Crystals that contain zinc: mean nearest-neighbour distance, density and band gap

The table lists mean nearest-neighbour distance, density and band gap for 13 crystals that contain zinc, calculated with PBEsol in SIESTA. Mean atomic mass follows directly from composition and needs no calculation.

| crystal | mean atomic mass (u) | mean nearest-neighbour distance (Å) | density (g/cm³) | band gap (eV) |
|---|---|---|---|---|
| Mg5ZnAl2 (Amm2) | 30.11 | 2.955 | 2.576 | 0.00 |
| ZnTe (Cmcm) | 96.49 | 2.826 | 7.095 | 0.00 |
| ZnCdHg4Te6 (C2) | 145.48 | 2.743 | 8.388 | 0.37 |
| Mg3ZnSe2S2 (Cmmm) | 45.04 | 2.619 | 3.960 | 1.04 |
| ZrZnP (P-62m) | 62.53 | 2.528 | 6.671 | 0.00 |
| Y2ZnS4 (spinel) | 53.06 | 2.469 | 3.848 | 0.50 |
| ZnHgTeS (P3m1) | 106.41 | 2.469 | 6.519 | 0.00 |
| Li4ZnP2 (R-3m) | 22.16 | 2.406 | 2.045 | 0.72 |
| MgZn3O4 (Cmmm) | 35.56 | 2.114 | 6.188 | 1.49 |
| ZnSnN2 (F-43m) | 53.03 | 2.047 | 6.418 | 0.00 |
| Mg3ZnO4 (P-43m) | 25.29 | 1.988 | 3.466 | 2.60 |
| TiZnF6 (R-3) | 28.40 | 1.895 | 3.817 | 4.46 |
| MgZnSiO4 (Imma) | 25.97 | 1.791 | 4.496 | 3.13 |

Mean nearest-neighbour distance is largest for Mg5ZnAl2, at 2.955 Å, and smallest for MgZnSiO4, at 1.791 Å. As a rule, the band gap is smaller in crystals whose mean nearest-neighbour distance is larger. An exception: Mg3ZnSe2S2 has a larger mean nearest-neighbour distance than ZnSnN2 (2.619 Å, 2.047 Å), while its band gap of 1.04 eV is larger than the 0.00 eV of ZnSnN2. ZnCdHg4Te6 is also an exception: it has the larger mean nearest-neighbour distance (2.743 Å against 2.469 Å for ZnHgTeS), yet its band gap is larger, at 0.37 eV against 0.00 eV.